Listed below are 8 tin-doped crystals, each with its maximum atomic spin moment, change in volume per atom and distance to the site's neighbours as calculated with PBE in VASP.

```
crystal    crystal structure                      defect  max. spin moment of an atom (μB)  change in volume (%)  mean distance to neighbours (Å)
KNbF6               P4_2/mcm  Sn-doped, cell of 32 atoms                              0.14                 1.154                             2.00
Li2VAlO4                P2/m  Sn-doped, cell of 32 atoms                              2.00                 4.826                             2.09
Li2NbAsO6                 R3  Sn-doped, cell of 40 atoms                              0.13                 3.238                             2.10
LuAl2GaO6                 R3  Sn-doped, cell of 40 atoms                              0.30                 3.078                             2.25
Co                       fcc  Sn-doped, cell of 27 atoms                              1.68                 2.752                             2.60
AlGaInP3                Imm2  Sn-doped, cell of 30 atoms                              0.17                 2.529                             2.69
Na3P                P6_3/mmc  Sn-doped, cell of 24 atoms                              0.22                 5.755                             3.22
K5Sr2As3              I4/mmm  Sn-doped, cell of 30 atoms                              0.25                 3.227                             3.82
```

Of the crystals listed, Sn-doped Li2VAlO4 has the largest maximum atomic spin moment, 2.00 μB, and Sn-doped Li2NbAsO6 the smallest, 0.13 μB. Across these crystals, the change in volume per atom does not follow the maximum atomic spin moment in any evident way.